Density, formation energy, volume per atom and Young's modulus of crystals that contain tellurium

Each row is one of 13 crystals that contain tellurium, with its density, formation energy, volume per atom and Young's modulus as calculated with SevenNet-0 in SevenNet.

```
crystal,density (g/cm³),formation energy (eV/atom),volume per atom (Å³),Young's modulus (GPa)
Al2Pt8Te (P4/mmm),15.74,-0.5404,16.71,64.5
Nb4BTe2C (P-3m1),8.04,-0.5471,16.78,139.5
DyScTe2 (R-3m),7.02,-1.2570,27.35,56.9
La4TeSO4 (Cmmm),6.07,-3.0752,21.33,53.4
ScBiSb2Te4Se2 (Pm),5.98,-0.5050,32.39,14.9
ZnCd3Te2Se2 (P3m1),5.40,-0.5347,31.33,30.8
Sc2GeTe4 (Cccm),5.35,-0.8378,29.83,47.4
Zn4TeSe3 (P-43m),5.18,-0.6502,25.08,49.2
Sc2TeO2 (I4/mmm),5.00,-2.7874,16.58,80.3
MgZn2CdTe4 (Cm),4.99,-0.5879,32.37,33.6
ZnCd2TeS2 (Imm2),4.91,-0.5842,27.16,37.2
Zn6TeSeS4 (P3m1),4.53,-0.7029,22.24,61.7
LiCuAgTeS3I (P1),4.42,-0.3737,24.86,17.2
```

Of all the crystals here, Nb4BTe2C gives the highest Young's modulus, 139.5 GPa, and ScBiSb2Te4Se2 the lowest Young's modulus, 14.9 GPa. On the whole, volume per atom and Young's modulus pull in opposite directions, in the sense that crystals whose volume per atom is larger mostly have a lower Young's modulus. Take Sc2GeTe4 and LiCuAgTeS3I, though. The volume per atom of Sc2GeTe4 is larger, 29.83 Å³ to 24.86 Å³, but its Young's modulus, at 47.4 GPa, is higher than the 17.2 GPa of LiCuAgTeS3I.